## Formation energy and density of crystals that contain hafnium

Using VASP with r2SCAN+D3(BJ), I calculated the formation energy and density of 17 crystals that contain hafnium, as listed below.

| crystal | formation energy (eV/atom) | density (g/cm³) |
|---|---|---|
| ZrHf3S8 (R-3m) | -1.8813 | 5.4 |
| Hf2P3I3 (Pm) | -0.6181 | 6.5 |
| Hf3Te2Se3S (Cm) | -1.4161 | 7.3 |
| HfS2 (CdI2 type) | -1.8959 | 6.1 |
| HfSn3Se8 (P-3m1) | -0.6774 | 6.2 |
| HfSe2 (CdI2 type) | -1.5654 | 7.4 |
| ZrHfS4 (P-3m1) | -1.8798 | 4.9 |
| ZrHf2Te5S (Cm) | -1.1417 | 6.9 |
| HfSnSeS3 (P3m1) | -1.1896 | 5.6 |
| ZrHf4Se8S2 (P3m1) | -1.6286 | 6.8 |
| HfSnTeS3 (Pm) | -1.0117 | 5.6 |
| Hf2SnTe2Se4 (P3m1) | -0.9871 | 7.1 |
| HfPtSe2S2 (P3m1) | -1.0903 | 7.4 |
| Zr2HfSe3S3 (P3m1) | -1.7238 | 5.4 |
| HfSn2SeS5 (P3m1) | -0.9867 | 5.2 |
| Hf2SnSe4S2 (Cm) | -1.2301 | 6.4 |
| HfSnSeS3 (C2/m) | -1.1267 | 5.5 |

Of all the crystals in the table, Hf2P3I3 came out with the highest formation energy, -0.6181 eV/atom, while HfS2 came out with the lowest formation energy, -1.8959 eV/atom. Across these crystals, knowing the density told little about the formation energy. I split the table into the 5 crystals that contain zirconium and the remainder. The mean formation energy was -1.6510 eV/atom for the first group and -1.1496 eV/atom for the second. With almost equal density, 6.5 g/cm³ for Hf2P3I3 and 6.4 g/cm³ for Hf2SnSe4S2, the two still differed clearly in formation energy, -0.6181 eV/atom against -1.2301 eV/atom.